Crystals that contain tungsten: minimum optical phonon frequency and maximum zone-centre phonon frequency without LO shift

Calculated with PET-MAD-S 1.6 in UPET 0.3.1, the minimum optical phonon frequency and maximum zone-centre phonon frequency without LO shift of 17 crystals that contain tungsten are collected in the table below. The mean atomic mass is not a calculated result but follows from the formula.

\begin{tabular}{lrrr}
\hline
crystal & min. optical phonon at Γ (cm⁻¹) & max. phonon at Γ, no LO shift (cm⁻¹) & mean atomic mass (u) \\
\hline
HfWO5 (Pmma) & -255.5 & 975.51 & 63 \\
BaW2PbO8 (I-4) & 37.4 & 929.16 & 70 \\
In2WO6 (P4\_2/mnm) & 68.5 & 848.64 & 57 \\
AlWN2 (R-3m) & 222.6 & 796.68 & 60 \\
TiWBC (R3m) & 142.2 & 726.05 & 64 \\
WMoSiB (P3m1) & 183.3 & 683.64 & 80 \\
Ti3Al2W3C4 (P-3m1) & 55.5 & 652.54 & 66 \\
WMo2N3 (P6\_3/mmc) & 69.3 & 592.50 & 70 \\
RuWN2 (P6\_3/mmc) & 60.9 & 579.72 & 78 \\
HfWMoC2 (R3m) & 90.2 & 570.86 & 96 \\
TaW2N3 (P-6m2) & 75.8 & 454.03 & 98 \\
WPb3S6 (Fm-3m) & -179.0 & 453.97 & 100 \\
ZrWS4 (Pc) & 65.7 & 440.40 & 67 \\
W4Si5Ge3 (Cm) & 109.5 & 412.27 & 91 \\
WSiGe (P4/nmm) & 117.2 & 402.51 & 95 \\
WMoAs2P2 (Cm) & 147.7 & 389.92 & 82 \\
TiTaW6 (Pmmm) & 117.9 & 261.77 & 166 \\
\hline
\end{tabular}

As a rule, a higher maximum zone-centre phonon frequency without LO shift goes with a lower mean atomic mass in this table, though not in every case. WMoSiB and ZrWS4 go against this tendency. The maximum zone-centre phonon frequency without LO shift of WMoSiB is higher (683.64 cm⁻¹ against 440.40 cm⁻¹), but its mean atomic mass is higher (80 u against 67 u). Of all entries, HfWO5 has the highest maximum zone-centre phonon frequency without LO shift, at 975.51 cm⁻¹, and TiTaW6 the lowest, at 261.77 cm⁻¹. Of the crystals in the table, 3 contain oxygen. Their mean maximum zone-centre phonon frequency without LO shift is 917.77 cm⁻¹, while the remaining ones average 529.78 cm⁻¹. Imaginary phonon frequencies are listed as negative values in this table. Any such entry means the structure is unstable as given.